This table holds the calculated volume per atom, density and band gap of 11 crystals that contain aluminium. The calculations were done in VASP at the PBEsol level.

```
crystal    structure  volume per atom (Å³)  density (g/cm³)  band gap (eV)
Al3InN4         R-3m                   9.3             5.59            2.7
Al5GaAs6       P-4m2                  22.9             3.95            1.3
AlAgSe2        I-42d                  24.1             5.05            1.1
YAl3P3N           Cm                  19.4             2.97            1.1
Al2InAs3        Imm2                  24.5             4.44            1.0
AlInAg2O4      P-31m                  12.7             6.91            0.9
Al2In3BN6       P31m                  12.0             5.71            0.8
AlIn2As3        P3m1                  26.4             5.06            0.2
HfAl            Imma                  18.6             9.18            0.0
AlCo3Cu         P2/m                  11.2             7.96            0.0
TiAlPt      P6_3/mmc                  15.0             9.96            0.0
```

Among the entries, 3 crystals contain nitrogen. Their band gap averages 1.5 eV, and that of the other crystals 0.6 eV. On the whole, a larger band gap tends to come with a lower density. This does not hold for Al3InN4 and Al2InAs3. The band gap of Al3InN4 is larger (2.7 eV against 1.0 eV), but its density of 5.59 g/cm³ is higher than the 4.44 g/cm³ of Al2InAs3. Likewise, AlInAg2O4 does not follow the tendency when set beside AlIn2As3. Its band gap (0.9 eV) is larger than that of AlIn2As3 (0.2 eV), while its density (6.91 g/cm³) is higher than that of AlIn2As3 (5.06 g/cm³).